Calculated with LDA in ABINIT, the formation energy, density, density of states near the Fermi level and volume per atom of 7 crystals of space group Pm-3n are collected in the table below.

| crystal | formation energy (eV/atom) | density (g/cm³) | DOS within 0.2 eV of the Fermi level (states/eV per atom) | volume per atom (Å³) |
|---|---|---|---|---|
| Ta3Sn | -0.07 | 15.5 | 1.2 | 17.7 |
| Ta3Sb | -0.14 | 15.8 | 0.3 | 17.5 |
| Ta3Au | -0.10 | 18.3 | 1.3 | 16.8 |
| V3Sn | -0.10 | 7.9 | 1.5 | 14.3 |
| V3Au | -0.10 | 10.7 | 1.7 | 13.5 |
| V3Ge | -0.39 | 7.4 | 1.5 | 12.6 |
| V3Si | -0.52 | 6.1 | 1.5 | 12.2 |

- As a general tendency, a larger volume per atom goes with a higher density in this table.
- Compare Ta3Sn with Ta3Au. The volume per atom of Ta3Sn is larger (17.7 Å³ against 16.8 Å³), yet its density (15.5 g/cm³) is lower than that of Ta3Au (18.3 g/cm³).
- For reference, density equals mean atomic mass over volume per atom. Taking mass in u and volume in Å³, a factor of 1.6605 converts the result to g/cm³.
- The 4 crystals that contain vanadium have a mean volume per atom of 13.2 Å³. The others average 17.3 Å³.
- Along the series V3Si 12.2 Å³, V3Ge 12.6 Å³, V3Sn 14.3 Å³, one element moves down its group and the volume per atom rises at each step.